This screening covers 12 crystals that contain silver. For each crystal, the band gap and formation energy were computed at the PBE+D3 level using CP2K 2026.2.

<table>
<tr><th>crystal</th><th>band gap (eV)</th><th>formation energy (eV/atom)</th></tr>
<tr><td>Li2AgBr3 (C2/m)</td><td>2.4</td><td>-1.333</td></tr>
<tr><td>KNaAgI3 (Pmm2)</td><td>2.2</td><td>-1.187</td></tr>
<tr><td>NaAgBr2 (R-3m)</td><td>2.1</td><td>-1.144</td></tr>
<tr><td>BaAg2Se2 (I4/mmm)</td><td>0.7</td><td>-0.903</td></tr>
<tr><td>Ag2IBr (Imma)</td><td>0.6</td><td>-0.452</td></tr>
<tr><td>Ag2IBr (Imm2)</td><td>0.6</td><td>-0.450</td></tr>
<tr><td>CuAgHgI4 (P222)</td><td>0.6</td><td>-0.448</td></tr>
<tr><td>Ag2PbAsI (P3m1)</td><td>0.5</td><td>-0.159</td></tr>
<tr><td>InAgSe2 (I-42d)</td><td>0.0</td><td>-0.437</td></tr>
<tr><td>AgAuTe4 (P2/c)</td><td>0.0</td><td>-0.038</td></tr>
<tr><td>Li2Ag2Sn2Sb3As (Fmm2)</td><td>0.0</td><td>-0.124</td></tr>
<tr><td>CuAg2Sb (Pmn2_1)</td><td>0.0</td><td>0.035</td></tr>
</table>

Of all crystals listed, CuAg2Sb has the highest formation energy (0.035 eV/atom). Li2AgBr3 has the lowest formation energy (-1.333 eV/atom). There is an inverse tendency between band gap and formation energy. Crystals with a larger band gap mostly show a lower formation energy. Compare Ag2PbAsI with InAgSe2. The band gap is 0.5 eV for Ag2PbAsI and 0.0 eV for InAgSe2. The formation energy, however, is -0.159 eV/atom for Ag2PbAsI and -0.437 eV/atom for InAgSe2, so that of Ag2PbAsI is higher. 4 crystals in the table contain bromine. Their mean formation energy is -0.845 eV/atom. The remaining crystals average -0.408 eV/atom.

These calculations say nothing about whether all the crystals can be made. A few of them exist only on paper.